Using the unnamed code with r2SCAN, formation energy, volume per atom and density of states near the Fermi level were calculated for 15 crystals of three elements. The table gives the results.

```
crystal            formation energy (eV/atom)  volume per atom (Å³)  DOS within 0.2 eV of the Fermi level (states/eV per atom)
CdSn4Te5 (I4)                          −0.288                  31.4                                                       0.07
CaAl2Si2 (P-3m1)                       −0.358                  21.1                                                       0.09
Ag3Au3Sn2 (R-3m)                        0.030                  19.2                                                       0.24
ZrMoGe2 (R-3m)                         −0.200                  18.4                                                       0.59
CuAuSn (I4/mmm)                        −0.064                  18.1                                                       0.28
ScZn2Ge2 (I4/mmm)                      −0.219                  17.5                                                       0.31
Ti2SiGe (Cmmm)                         −0.507                  15.2                                                       0.53
AgBiO3 (R-3)                           −0.661                  14.7                                                       0.65
AlCuAg (C2/m)                          −0.052                  14.6                                                       0.23
Al6RhIr (P-6m2)                        −0.563                  14.3                                                       0.25
TiAlRu2 (Heusler)                      −0.835                  13.9                                                       0.86
Nb2CrSi6 (C222)                        −0.370                  13.7                                                       0.37
NbWC (Pmn2_1)                          −0.376                  13.1                                                       0.43
ZrHfN2 (C2/m)                          −1.919                  11.8                                                       0.25
Ta2WN3 (R32)                           −0.954                  10.6                                                       0.36
```

Of all entries, Ag3Au3Sn2 has the highest formation energy (0.030 eV/atom) and ZrHfN2 the lowest (−1.919 eV/atom). Sorting by volume per atom puts the crystals roughly, but not strictly, in order of rising formation energy. CaAl2Si2 and AlCuAg go against this: CaAl2Si2 has the larger volume per atom (21.1 Å³ against 14.6 Å³), yet its formation energy is lower, −0.358 eV/atom against −0.052 eV/atom.